# Table of volume per atom, transverse speed of sound, estimated Vickers hardness and Poisson's ratio for crystals that contain antimony

This page collects 8 crystals that contain antimony together with their volume per atom, transverse speed of sound, estimated Vickers hardness and Poisson's ratio, which we calculated with PET-OMAD-S using UPET 0.3.1.

| crystal | volume per atom (Å³) | transverse speed of sound (km/s) | estimated Vickers hardness (GPa) | Poisson's ratio |
|---|---|---|---|---|
| In2SbAs (Pmn2_1) | 31.27 | 1.934 | 3.2 | 0.303 |
| AlIn4Sb2As3 (R3m) | 29.61 | 2.084 | 3.5 | 0.297 |
| In4SbAs3 (I-42m) | 29.74 | 2.085 | 3.7 | 0.293 |
| Al2In2Sb3As (Amm2) | 30.04 | 2.187 | 3.6 | 0.294 |
| AlGaIn4Sb2P4 (Cm) | 26.24 | 2.428 | 4.3 | 0.292 |
| In2B2SbAs2P (C2) | 20.06 | 2.862 | 7.1 | 0.264 |
| B6Sb5As (Cm) | 17.06 | 3.433 | 10.8 | 0.222 |
| AlB4SbAs4 (Cm) | 16.07 | 3.785 | 11.0 | 0.224 |

As a rule of thumb for this table, a higher estimated Vickers hardness goes along with a higher transverse speed of sound, though not in every case. One exception to this is In4SbAs3, which has a higher estimated Vickers hardness than Al2In2Sb3As (3.7 GPa against 3.6 GPa), yet its transverse speed of sound of 2.085 km/s is lower than the 2.187 km/s of Al2In2Sb3As. AlB4SbAs4 shows the highest estimated Vickers hardness in this set, 11.0 GPa, and In2SbAs the lowest, 3.2 GPa.